Here we collect the maximum instantaneous d-shell moments of 8 crystals that contain barium. The values come from calculations with PBEsol+DMFT, run in w2dynamics. The geometries come from an earlier relaxation with r2SCAN. The calculations assume a paramagnet at 600 K. The mean atomic mass is set by the formula of each crystal. The calculations do not affect it.

```
crystal                    mean atomic mass (u)  max. instantaneous moment of a d shell (μB)
Ba3PdO4 (I4/mmm)                          72.80                                         0.85
Ba6Ni5O15 (R32)                           52.21                                         1.95
Ba2LiRuO6 (Fm-3m)                         47.87                                         1.74
BaSrCuO3 (Pmmm)                           56.08                                         0.90
BaTiS3 (cubic perovskite)                 56.28                                         1.46
BaPdS2O (Cmcm)                            64.77                                         0.96
BaSrNi2S6 (P-6m2)                         53.47                                         1.10
Ba3Ti2TaO9 (P-3m1)                        55.51                                         1.25
```

In this table, the maximum instantaneous d-shell moment of Ba6Ni5O15 is the largest, at 1.95 μB. That of Ba3PdO4 is the smallest, at 0.85 μB. There is an inverse trend between the maximum instantaneous d-shell moment and the mean atomic mass. Crystals with a larger maximum instantaneous d-shell moment mostly show a lower mean atomic mass. An exception is BaTiS3. Its maximum instantaneous d-shell moment of 1.46 μB is larger than the 1.10 μB of BaSrNi2S6. Its mean atomic mass of 56.28 u is higher than the 53.47 u of BaSrNi2S6.